Crystals of space group Pmmm compared by density and lattice parameter a

The table lists the density and lattice parameter a of 10 crystals of space group Pmmm, calculated with LAK in VASP. The mean atomic mass column is obtained from the formula, not from the calculations.

```
crystal     density (g/cm³)  a (Å)  mean atomic mass (u)
VAlB4                  4.16  2.974                  20.2
BaSrZrHfO6             6.68  4.185                  59.1
TaAlB4                 7.85  3.026                  41.9
HfTi2SiO8              5.64  2.981                  35.9
Mg3ZnO4                4.43  2.996                  25.3
Pb2SeS                 7.34  4.375                 131.4
HfTi2TaSi4             7.43  3.677                  70.9
NbAlB4                 5.03  3.046                  27.2
TiPtSi2                8.66  3.554                  74.8
HfTiO4                 6.88  3.119                  48.4
```

The lattice parameter a and the mean atomic mass tend to rise together. The tendency does not hold for BaSrZrHfO6 and TiPtSi2. Although BaSrZrHfO6 has the larger lattice parameter a of the two (4.185 Å, 3.554 Å), its mean atomic mass of 59.1 u is lower than the 74.8 u of TiPtSi2. The series VAlB4 2.974 Å, NbAlB4 3.046 Å, TaAlB4 3.026 Å varies one element down a group, yet the lattice parameter a shows no steady trend. Averaged over the 3 crystals that contain boron, the lattice parameter a is 3.015 Å, against 3.555 Å for the rest.